## Outward shift of the neighbours, maximum shift of a host atom, gap between filled and empty levels and defect formation energy of point defects in crystals that contain silicon

The table lists the outward shift of the neighbours, maximum shift of a host atom, gap between filled and empty levels and defect formation energy of 8 point defects in crystals that contain silicon, as calculated with PBEsol in GPAW.

| crystal | crystal structure | defect | mean outward shift of neighbours (Å) | max. shift of a host atom (Å) | gap between filled and empty levels (eV) | defect formation energy (eV) |
|---|---|---|---|---|---|---|
| Si5GeN8 | R-3m | Si vacancy (4-fold site), cell of 27 atoms | 0.2 | 0.227 | 0.00 | 10.20 |
| Si11Ge5 | Pm | Ge vacancy (site 4 of 5), cell of 31 atoms | -0.2 | 0.462 | 0.00 | 3.18 |
| SiGe5 | Imm2 | Ge vacancy (next to 2 Ge and 2 Si), cell of 29 atoms | -0.4 | 0.443 | 0.00 | 2.97 |
| HfSiS | P4/nmm | Si vacancy, −1% biaxial strain in the (001) plane, cell of 23 atoms | 0.0 | 0.081 | 0.00 | 2.20 |
| Si5Ge6Sn | Pmm2 | Sn-on-Ge antisite (site 4 of 4), cell of 24 atoms | 0.1 | 0.132 | 0.17 | 0.40 |
| Si3Ge4Sn | Pmm2 | Sn-on-Ge antisite (next to 4 Si), cell of 32 atoms | 0.1 | 0.129 | 0.25 | 0.27 |
| Si7Ge3 | Imm2 | Si-on-Ge antisite (site 1 of 2), cell of 30 atoms | 0.0 | 0.040 | 0.51 | 0.01 |
| Si5Ge3 | P3m1 | Ge-on-Si antisite (site 3 of 5), cell of 32 atoms | 0.0 | 0.042 | 0.20 | -0.10 |

Where the gap between filled and empty levels is larger, the defect formation energy is, as a rule, lower. Against this trend, the defect formation energy of the Sn-on-Ge antisite in Si3Ge4Sn (0.27 eV) is higher than that of the Ge-on-Si antisite in Si5Ge3 (-0.10 eV), even though the gap between filled and empty levels of the Sn-on-Ge antisite in Si3Ge4Sn (0.25 eV) is larger than that of the Ge-on-Si antisite in Si5Ge3 (0.20 eV).